The following data cover 7 crystals that contain oxygen. Their mean nearest-neighbour distance, maximum zone-centre phonon frequency without LO shift and band gap were calculated with PBE+SOC, using SIESTA. The column of mean atomic mass follows directly from each formula rather than from the calculations.

| crystal | structure | mean nearest-neighbour distance (Å) | max. phonon at Γ, no LO shift (cm⁻¹) | band gap (eV) | mean atomic mass (u) |
|---|---|---|---|---|---|
| MgO | rock salt | 2.1406 | 372.23 | 4.212 | 20.2 |
| SrO | rock salt | 2.6018 | 207.89 | 3.280 | 51.8 |
| Li2O | Pn-3m | 1.8270 | 727.20 | 2.624 | 10.0 |
| ZnO | wurtzite | 1.9977 | 523.65 | 0.954 | 40.7 |
| In2O | Pn-3m | 2.2428 | 264.24 | 0.000 | 81.9 |
| Ag2O | Pn-3m | 2.0886 | 522.43 | 0.000 | 77.2 |
| CdO | wurtzite | 2.2221 | 429.95 | 0.000 | 64.2 |

On the whole, a higher mean atomic mass goes with a smaller band gap. The tendency does not hold for MgO and Li2O. Here the crystal with the higher mean atomic mass, MgO (20.2 u against 10.0 u), has the larger band gap (4.212 eV against 2.624 eV).